We calculated the substitution energy and distance to the site's neighbours for 11 tin-doped crystals that contain tellurium with PBE in VASP 6.6.1, and the results are listed below.

| crystal | crystal structure | defect | substitution energy (eV) | mean distance to neighbours (Å) |
|---|---|---|---|---|
| BiSbTe3 | – | Sn-doped, sheet, cell of 20 atoms | 0.32 | 3.1225 |
| NaBiTe2 | R-3m | Sn-doped, cell of 28 atoms | 0.42 | 3.1181 |
| AlAgTe2 | R3m | Sn-doped, cell of 28 atoms | 0.14 | 3.1018 |
| Ga3Te4 | Fd-3m | Sn-doped, cell of 28 atoms | 0.09 | 3.0661 |
| InPbTe2 | R-3m | Sn-doped, cell of 28 atoms | -0.05 | 3.1896 |
| B2TeS2 | I4_1md | Sn-doped, cell of 30 atoms | 1.35 | 2.6319 |
| Ga7Te10 | R32 | Sn-doped, cell of 34 atoms | 1.00 | 2.8977 |
| InCuTe2 | I-42d | Sn-doped, cell of 32 atoms | 0.76 | 2.9667 |
| GaIn2Te3 | P-3m1 | Sn-doped, cell of 24 atoms | -0.03 | 3.1346 |
| GeSb4Te4 | P-3m1 | Sn-doped, cell of 36 atoms | -0.59 | 3.1508 |
| SrHfSb2Te2 | P4mm | Sn-doped, cell of 24 atoms | 0.33 | 3.0717 |

- The distance to the site's neighbours runs from 2.6319 Å for Sn-doped B2TeS2 up to 3.1896 Å for Sn-doped InPbTe2.
- As a general tendency, the distance to the site's neighbours is smaller where the substitution energy is higher.
- Sn-doped NaBiTe2 and Sn-doped Ga3Te4 go against this. With 0.42 eV, Sn-doped NaBiTe2 has the higher substitution energy (for Sn-doped Ga3Te4 it is 0.09 eV), but the distance to the site's neighbours of Sn-doped NaBiTe2, 3.1181 Å, is larger than that of Sn-doped Ga3Te4, 3.0661 Å.

For these defect energies, the defects are neutral and the atoms are exchanged with the pure elements.